The table lists the Debye temperature, mean nearest-neighbour distance and Poisson's ratio of 8 crystals of four elements, calculated with PBEsol in VASP 6.6.1.

| crystal | structure | elastic Debye temperature (K) | mean nearest-neighbour distance (Å) | Poisson's ratio |
|---|---|---|---|---|
| SnPb3Te3Se | P4/mmm | 196.3 | 3.1059 | 0.2554 |
| Sn3TeSeS | Cm | 243.6 | 2.9147 | 0.2488 |
| SrZnCuGe2 | I-4m2 | 325.1 | 2.6573 | 0.2511 |
| SrCa2AsN | P4/mmm | 421.6 | 2.5940 | 0.1767 |
| Na2Mg2CS | P4mm | 423.8 | 2.4441 | 0.2717 |
| YScV2O8 | I-4 | 523.2 | 1.8177 | 0.3460 |
| Ta2WMoC4 | Pmm2 | 576.6 | 2.2090 | 0.2612 |
| HfSi4GeN8 | F-43m | 765.7 | 1.8970 | 0.2712 |

A larger mean nearest-neighbour distance generally goes with a lower Debye temperature. Compare Ta2WMoC4 with YScV2O8: the mean nearest-neighbour distance is 2.2090 Å and 1.8177 Å, so Ta2WMoC4 has the larger mean nearest-neighbour distance. The Debye temperature of Ta2WMoC4 (576.6 K) is nevertheless higher than that of YScV2O8 (523.2 K). The mean nearest-neighbour distance ranges from 1.8177 Å for YScV2O8 to 3.1059 Å for SnPb3Te3Se.